Table of band gap and volume per atom for crystals that contain barium

Below are band gap and volume per atom for 8 crystals that contain barium. Every value is a calculated result. The calculations used r2SCAN+rVV10 and were run in VASP 6.6.1.

```
crystal    structure  band gap (eV)  volume per atom (Å³)
BaPbPCl         Pmm2          0.000                31.350
BaCd2As2       P-3m1          0.727                27.326
BaMg2Bi2       P-3m1          1.008                33.940
BaMg2Sb2       P-3m1          1.141                32.196
BaMg2As2       P-3m1          1.396                26.711
BaGaO2F       P4/mmm          1.710                12.780
BaSrTi2O6      Fm-3m          2.234                12.300
Ba2ZrSnO6      Fm-3m          4.845                14.353
```

As a rule, the volume per atom is smaller in crystals whose band gap is larger. The tendency does not hold for every pair. For BaMg2Bi2, the band gap is larger than for BaPbPCl (1.008 eV and 0.000 eV), but the volume per atom is larger (33.940 Å³ and 31.350 Å³). A further exception concerns BaMg2Sb2 and BaCd2As2. Of the two, BaMg2Sb2 has the larger band gap: 1.141 eV compared with 0.727 eV. Yet the volume per atom of BaMg2Sb2 is larger than that of BaCd2As2: 32.196 Å³ compared with 27.326 Å³. Not all of these crystals are known to be makeable. Some exist only on paper, and calculations of this kind do not settle the question.